Using PBE+U as implemented in VASP, we computed the band gap on the k-point mesh, volume per atom and maximum atomic spin moment of 6 crystals that contain oxygen. The table below summarizes these values. Zero stands for any gap under 0.1 eV.

| crystal | gap on the k-point mesh (eV) | volume per atom (Å³) | max. spin moment of an atom (μB) |
|---|---|---|---|
| BaV4Ag3O12 (Im-3) | 0.0 | 11.29 | 0.8 |
| V3PbO4F6 (Fm-3m) | 0.0 | 10.29 | 1.1 |
| CrCdO3 (Pnma) | 0.8 | 13.68 | 2.1 |
| Cr2Ge2O7 (C2/m) | 2.9 | 11.95 | 2.9 |
| Mn4Co3O6F6 (I-43m) | 0.0 | 14.06 | 4.4 |
| V6MnPb2O18 (R3) | 1.6 | 13.32 | 4.5 |

The largest volume per atom in the table belongs to Mn4Co3O6F6 (14.06 Å³), and the smallest belongs to V3PbO4F6 (10.29 Å³). Crystals with a larger maximum atomic spin moment tend to have a larger volume per atom as well.

An exception is V3PbO4F6: its maximum atomic spin moment is larger than that of BaV4Ag3O12 (1.1 μB against 0.8 μB), yet its volume per atom is smaller (10.29 Å³ against 11.29 Å³). The mean volume per atom is 11.63 Å³ among the 3 crystals that contain vanadium and 13.23 Å³ among the rest.